The following table holds effective hole mass and longitudinal speed of sound of 10 crystals of three elements, as computed with GFN1-xTB in tblite.

| crystal | hole mass (mₑ) | longitudinal speed of sound (km/s) |
|---|---|---|
| Ag3BrCl2 (Immm) | 0.952 | 3.5 |
| Si10GeSn (Cm) | 0.253 | 6.9 |
| B4SbP3 (P-43m) | 0.200 | 8.6 |
| Si5SnN8 (F-43m) | 0.729 | 9.0 |
| Si7PbC8 (F-43m) | 0.904 | 9.0 |
| Si4SnC5 (I-4) | 0.777 | 9.2 |
| B3AsP2 (Imm2) | 0.224 | 9.4 |
| Si2CN4 (P2_1/m) | 1.971 | 11.2 |
| B2PN (P3m1) | 0.366 | 12.1 |
| B8P3N5 (Cm) | 0.523 | 13.0 |

B8P3N5 has the highest longitudinal speed of sound in the table, at 13.0 km/s, and Ag3BrCl2 the lowest, at 3.5 km/s. The longitudinal speed of sound does not follow the effective hole mass in any clear way here. Averaged over the 4 crystals that contain nitrogen, the longitudinal speed of sound is 11.3 km/s, against 7.8 km/s for the rest.